Here we consider 14 crystals that contain phosphorus and report their Poisson's ratio, elastic constant C33 and estimated Vickers hardness, which were calculated at the PET-OMat-S level with UPET.

```
crystal            Poisson's ratio  C33 (GPa)  estimated Vickers hardness (GPa)
InB2AsP2 (P3m1)              0.271        211                              7.73
Al5Sb2P3 (R3m)               0.271        132                              5.17
In7As3P4 (R3m)               0.270        105                              4.36
Al4SbAsP2 (I-4)              0.263        102                              5.83
Al3AsP2 (I-4m2)              0.261        117                              6.63
AlGa2SbP2 (I-4m2)            0.256         95                              5.65
Al3Ga2Sb4P (R3m)             0.255        106                              4.57
Ga7Sb4P3 (R3m)               0.250        113                              4.79
Ga2BAsP2 (I-4m2)             0.248        157                              8.21
Ga4SbAsP2 (R3m)              0.244        125                              5.48
AlGa2B2P5 (R3m)              0.243        234                              9.24
Ga5BP6 (P3m1)                0.241        187                              7.85
Ga3As2P (P3m1)               0.236        135                              6.18
GaB2PN2 (I-4m2)              0.188        390                             22.88
```

At one end of the range stands GaB2PN2, with an elastic constant C33 of 390 GPa, and at the other AlGa2SbP2, with 95 GPa. On the whole, the elastic constant C33 is higher where the estimated Vickers hardness is higher, although the trend is not strict. An example of an exception is provided by Al4SbAsP2 and Al5Sb2P3. The estimated Vickers hardness is higher for Al4SbAsP2 (5.83 GPa) than for Al5Sb2P3 (5.17 GPa), but the elastic constant C33 is lower for Al4SbAsP2, at 102 GPa against 132 GPa. If we separate the 5 crystals that contain boron from the rest, their mean elastic constant C33 is 236 GPa, against 114 GPa for the others.